Minimum direct gaps for crystals of three elements

This table holds calculated minimum direct gaps for 13 crystals of three elements. The calculations used SCAN as implemented in GPAW. The crystal structures were relaxed beforehand with HSE06. Mean atomic mass is taken from the formula, not from the calculations.

| crystal | structure | mean atomic mass (u) | minimum direct gap (eV) |
|---|---|---|---|
| MgPb2S3 | P-3m1 | 89.15 | 1.17 |
| AuIrTe2 | R-3m | 161.10 | 1.39 |
| Ga2TeSe2 | P1 | 85.00 | 1.48 |
| GaInS2 | R3m | 62.17 | 1.52 |
| MgGeP2 | I-42d | 39.72 | 1.72 |
| AuIrS2 | R-3m | 113.33 | 1.83 |
| ScInS2 | R3m | 55.97 | 1.88 |
| BaSnO3 | cubic perovskite | 60.81 | 2.09 |
| YInS2 | R3m | 66.96 | 2.31 |
| Ba2MgS3 | P-3m1 | 65.86 | 2.81 |
| Sr2MgS3 | P-3m1 | 49.29 | 3.66 |
| GaBN2 | P-4m2 | 27.14 | 4.11 |
| HfSiO4 | F-43m | 45.10 | 5.34 |

For HfSiO4 the minimum direct gap is 5.34 eV, the largest minimum direct gap listed. For MgPb2S3 it is 1.17 eV, the smallest minimum direct gap listed. A higher mean atomic mass mostly goes with a smaller minimum direct gap in this table. Ba2MgS3 runs against this: its mean atomic mass is higher than that of MgGeP2 (65.86 u against 39.72 u), yet its minimum direct gap is larger (2.81 eV against 1.72 eV).